For 18 crystals of four elements, the table gives the mean nearest-neighbour distance and density that MACE yields at the MACE-MPA-0 level. The formula alone fixes the mean atomic mass, so the calculations do not affect it.

```
crystal      structure  mean nearest-neighbour distance (Å)  mean atomic mass (u)  density (g/cm³)
Y4Pt4Ge3Sn       P-43m                                2.799                122.71              8.8
BaSrTi2Se6      P4/mmm                                2.716                 79.45              5.2
FeCoRuSi         F-43m                                2.510                 60.98              8.3
Fe3Co6Si2Ge      P-3m1                                2.418                 54.16              8.0
ZrHfCN          Pmn2_1                                2.293                 73.93             10.0
ZrTaPb2O6        Fm-3m                                2.212                 78.26              9.1
Sr2FeO3F        P4/nmm                                2.191                 42.58              4.8
ZnCdCu8O10        R-3m                                2.137                 42.31              7.0
LuGaIn2O6           R3                                2.073                 57.03              7.6
MgGeAsN           P3m1                                2.071                 46.47              4.2
ScMn2SbO6           R3                                2.061                 37.26              5.0
La3LuAl4O12      Im-3m                                2.045                 44.58              6.9
Nb2PbAs2O9      I4/mmm                                2.022                 49.06              6.0
LaCrTeO6         P-31c                                2.016                 46.06              5.6
GdAlGa2O6           R3                                1.962                 41.97              6.5
Fe3CoNi2B6        Amm2                                1.959                 34.06              7.2
LuScTa2O8          I-4                                1.956                 59.15              8.4
LiAl10CuO16       P2/m                                1.854                 21.30              3.8
```

Where the mean atomic mass is higher, the mean nearest-neighbour distance is usually larger too. One exception involves LuScTa2O8 and ZnCdCu8O10. The mean atomic mass of LuScTa2O8 is higher (59.15 u against 42.31 u), but its mean nearest-neighbour distance is smaller (1.956 Å against 2.137 Å).